Calculations with PBEsol in GPAW gave the formation energy, volume per atom and band gap shown below for 8 crystals that contain barium.

| crystal | formation energy (eV/atom) | volume per atom (Å³) | band gap (eV) |
|---|---|---|---|
| BaFePbBiO6 (F-43m) | -1.4897 | 13.82 | 0.000 |
| BaLiP (P-6m2) | -0.9006 | 24.72 | 0.577 |
| Ba2HfTiO6 (Fm-3m) | -3.2946 | 13.50 | 2.422 |
| Ba2CuTeSe6 (I4/m) | -0.8277 | 27.70 | 0.000 |
| BaCdAsF (P4/nmm) | -1.8594 | 22.70 | 0.905 |
| Ba2SiGe3 (Imm2) | -0.5076 | 26.69 | 0.000 |
| BaSrPb4 (P2_1/m) | -0.4551 | 35.13 | 0.000 |
| BaSrHf2O6 (I-42m) | -3.3990 | 14.04 | 3.879 |

The band gap and the formation energy tend to move in opposite directions. Where the band gap is larger, the formation energy is mostly lower. The tendency does not hold for BaLiP and BaFePbBiO6. Although BaLiP has the larger band gap, 0.577 eV against 0.000 eV, its formation energy of -0.9006 eV/atom is higher than the -1.4897 eV/atom of BaFePbBiO6. The 3 crystals that contain oxygen have a mean band gap of 2.100 eV. The others average 0.296 eV.

Caveat: these results do not establish that every crystal here can be made. Some exist only on paper.